### Table of shear modulus, Debye temperature and minimum optical phonon frequency for crystals of space group C2/m that contain oxygen

For 19 crystals of space group C2/m that contain oxygen the calculated shear modulus, Debye temperature and minimum optical phonon frequency are given below. The calculations used SevenNet-0 and were run in SevenNet 0.13.0.

| crystal | shear modulus (GPa) | elastic Debye temperature (K) | min. optical phonon at Γ (cm⁻¹) |
|---|---|---|---|
| In3Ag5O4 | 8.7 | 142.44 | -88.2 |
| Pb2OF5 | 15.7 | 202.57 | 30.2 |
| LuNiAg2O4 | 23.4 | 245.34 | 46.3 |
| NaBiO3 | 24.2 | 268.57 | 88.4 |
| LaGdCu2O4 | 26.1 | 274.68 | 70.0 |
| SnPb2O6 | 36.1 | 286.60 | 77.0 |
| Ta2SO4 | 38.6 | 332.09 | -125.2 |
| Cu4SiSnO8 | 34.8 | 372.73 | 67.6 |
| Mg5Sn2O7 | 39.0 | 422.74 | -72.9 |
| Ca2HfRuO6 | 62.3 | 461.30 | 68.5 |
| Sc2AlCu3O6 | 50.3 | 480.55 | 33.3 |
| Hf2NbGeO8 | 88.0 | 489.69 | -160.2 |
| MgTiO3 | 49.3 | 559.39 | 111.5 |
| SrCa4O5 | 64.1 | 560.75 | 124.1 |
| Al2Ga2SiO8 | 90.3 | 694.65 | 105.5 |
| HfSi2GeO8 | 132.5 | 715.82 | 104.1 |
| MgSiO3 | 73.2 | 720.65 | 135.9 |
| Mg5CuO6 | 87.6 | 725.19 | 148.9 |
| ZrSi2GeO8 | 126.2 | 782.16 | 114.2 |

The shear modulus is highest for HfSi2GeO8, with 132.5 GPa, and lowest for In3Ag5O4, with 8.7 GPa. Crystals with a higher Debye temperature tend to have a higher shear modulus as well, though not in every case. For MgTiO3 and Ca2HfRuO6 the order is different: MgTiO3 has the higher Debye temperature (559.39 K versus 461.30 K), while its shear modulus (49.3 GPa) is lower than that of Ca2HfRuO6 (62.3 GPa). Averaged over the 3 crystals that contain germanium, the shear modulus is 115.6 GPa. For the rest it is 45.2 GPa. When the table shows a phonon frequency below zero, it should be read as imaginary. That points to a structure that is not stable as it stands in this form.